Calculations with PBEsol in VASP give the band gaps of the 9 crystals of space group Pnma that contain oxygen listed in the table below. All crystal structures were first relaxed with a different method, namely PBE, and then used in these calculations. The mean atomic mass in the table is not a result of the calculations. It follows directly from the formula.

| crystal | band gap (eV) | mean atomic mass (u) |
|---|---|---|
| AlHO2 | 5.4 | 15.00 |
| CaCO3 | 4.7 | 20.02 |
| KClO3 | 5.5 | 24.51 |
| TiO2 | 2.9 | 26.62 |
| SrCO3 | 4.5 | 29.53 |
| BaCO3 | 4.3 | 39.47 |
| SnSeO5 | 0.0 | 39.67 |
| HfSeO5 | 2.7 | 48.21 |
| PbCO3 | 3.0 | 53.44 |

Of all the crystals in the table, KClO3 has the largest band gap, 5.5 eV, and SnSeO5 the smallest, 0.0 eV. Crystals with a larger band gap tend to have a lower mean atomic mass, though the rule is not without exceptions. One departure from the rule is found in BaCO3, whose band gap of 4.3 eV is larger than the 2.9 eV of TiO2, while its mean atomic mass of 39.47 u is higher than the 26.62 u of TiO2. Band gaps calculated with PBEsol are usually smaller than measured ones.